Crystals that contain gallium: density and volume per atom

What follows is a table of 11 crystals that contain gallium, each given with its density and volume per atom. None of these figures was measured: they come from calculations with LDA, carried out in the unnamed code.

\begin{tabular}{lrr}
\hline
crystal & density (g/cm³) & volume per atom (Å³) \\
\hline
Y2Ga8Co (P4/mmm) & 7.1 & 16.8 \\
GaBiTeSe2 (R3m) & 7.5 & 25.1 \\
Ga2AsP (Ima2) & 4.9 & 20.7 \\
AlGa2InAsP3 (Cm) & 4.3 & 21.5 \\
La2GaNi8Cu (P-6m2) & 8.9 & 13.7 \\
ScAl3Ga2N6 (C2/m) & 5.4 & 8.9 \\
Ga2In2As3F3 (R3) & 5.0 & 21.7 \\
AlGa2N3 (P3m1) & 5.4 & 10.8 \\
Sc2GaP3 (P-6m2) & 4.0 & 17.5 \\
Sc3GaO6 (R3) & 4.7 & 10.7 \\
GaInO2 (P6\_3/mmc) & 7.3 & 12.2 \\
\hline
\end{tabular}

In this table, the volume per atom and the density show no clear relation to each other. A crystal's density is simply the average mass of its atoms divided by the volume each atom occupies. If the mass is given in u and the volume in Å³, a factor of 1.6605 converts the result to g/cm³.

Separating out the 3 crystals that contain arsenic gives an average volume per atom of 21.3 Å³ for this group and 14.5 Å³ for all others. Among these crystals, GaBiTeSe2 has the largest volume per atom, at 25.1 Å³, and ScAl3Ga2N6 the smallest, at 8.9 Å³.

Not every crystal in this list is known to be obtainable, and calculations of this sort cannot decide the question. A few exist only on paper.